**Crystals of three elements: minimum direct gaps**

For 9 crystals of three elements, I calculated minimum direct gaps with r2SCANh in VASP, and the table collects them. Structures came from an earlier relaxation with PBEsol. Mean atomic mass in the table comes from the formula, not from the calculations.

```
crystal	structure	mean atomic mass (u)	minimum direct gap (eV)
K6NCl3	Fm-3m	35.49	0.561
Cd2HgSe3	P3m1	110.39	0.849
InCuO2	P6_3/mmc	52.59	2.182
NbVO5	Pm	31.98	2.486
HfTiO4	P-4m2	48.39	3.696
HfTiO4	P-42_1m	48.39	3.780
Mg2GeO4	I-42d	26.46	4.901
MgTiO3	R-3	24.03	5.014
Si2N2O	Cmc2_1	20.04	6.360
```

Si2N2O has the largest minimum direct gap here (6.360 eV), and K6NCl3 the smallest (0.561 eV). Mostly, the crystals with a higher mean atomic mass show a smaller minimum direct gap. InCuO2 goes against this: its mean atomic mass is higher than that of K6NCl3 (52.59 u against 35.49 u), yet its minimum direct gap is larger, 2.182 eV against 0.561 eV. HfTiO4 (P-42_1m) and NbVO5 break the pattern as well. The mean atomic mass of HfTiO4 (P-42_1m) is higher, at 48.39 u compared with 31.98 u, but its minimum direct gap (3.780 eV) is larger than that of NbVO5 (2.486 eV).